For this table we calculated the Fermi velocity and mean nearest-neighbour distance of 10 crystals that contain indium, using PBEsol as implemented in SIESTA 5.4.2. No calculation was needed for the mean atomic mass, because it is set by the formula of each crystal.

```
crystal     structure  mean Fermi velocity (×10⁵ m/s)  mean nearest-neighbour distance (Å)  mean atomic mass (u)
InAgAu   half-Heusler                           11.34                                2.770                   140
AlInTe2          R-3m                            6.99                                2.951                    99
InS         NiAs type                            6.63                                2.818                    73
InAg3      Cu3Au type                           12.34                                2.939                   110
InAg            Fd-3m                           11.37                                2.991                   111
Cr2In          I4/mmm                            2.88                                2.520                    73
Mg2InN           R-3m                            5.65                                2.412                    44
ScInSn   half-Heusler                            4.11                                2.964                    93
TaInS2          P-6m2                            4.94                                2.547                    90
InCuAu   half-Heusler                           11.08                                2.686                   125
```

If you sort by Fermi velocity, InAg3 comes out on top with 12.34 ×10⁵ m/s, while Cr2In sits at the bottom with 2.88 ×10⁵ m/s. As a rule of thumb for this set, the higher the Fermi velocity, the higher the mean atomic mass, with some exceptions.

An example that goes the other way: the Fermi velocity of InS (6.63 ×10⁵ m/s) is higher than that of ScInSn (4.11 ×10⁵ m/s), and still InS has a lower mean atomic mass, 73 u compared with 93 u. Averaged over the 3 crystals that contain silver, the Fermi velocity is 11.68 ×10⁵ m/s. For the remaining crystals it is 6.04 ×10⁵ m/s.